# Crystals that contain gallium: formation energy, density and mean nearest-neighbour distance

Calculations with PET-OMat-S in UPET 0.3.1 gave the formation energy, density and mean nearest-neighbour distance of the 11 crystals that contain gallium listed here.

```
crystal     structure  formation energy (eV/atom)  density (g/cm³)  mean nearest-neighbour distance (Å)
AlGaAsP            Cm                       -0.46              3.8                                2.409
AlGa             R-3m                        0.04              4.6                                2.864
Lu6AlGaC2      P4/mmm                       -0.54              9.2                                2.559
Sc2AlGaN4          Pm                       -1.30              3.9                                1.970
ScAl2GaN4        P3m1                       -1.22              3.9                                1.947
AlGaIn2As4        I-4                       -0.31              4.9                                2.536
Ga3InP4         P-4m2                       -0.36              4.2                                2.415
Ga2Ni9Ge        P-3m1                       -0.29              9.0                                2.520
GaCuTeS          Aem2                       -0.35              5.2                                2.413
ScGa2N3          Immm                       -0.65              6.0                                2.131
SrAl3Ga          Cmme                       -0.28              3.6                                2.803
```

No crystal in the table exceeded Lu6AlGaC2 in density, which came to 9.2 g/cm³, and none fell below SrAl3Ga, at 3.6 g/cm³. The mean nearest-neighbour distance of a crystal here gave no useful indication of its density. The mean nearest-neighbour distance was almost equal for AlGaIn2As4 (2.536 Å) and Ga2Ni9Ge (2.520 Å), whereas the density was distinctly different (4.9 g/cm³ and 9.0 g/cm³).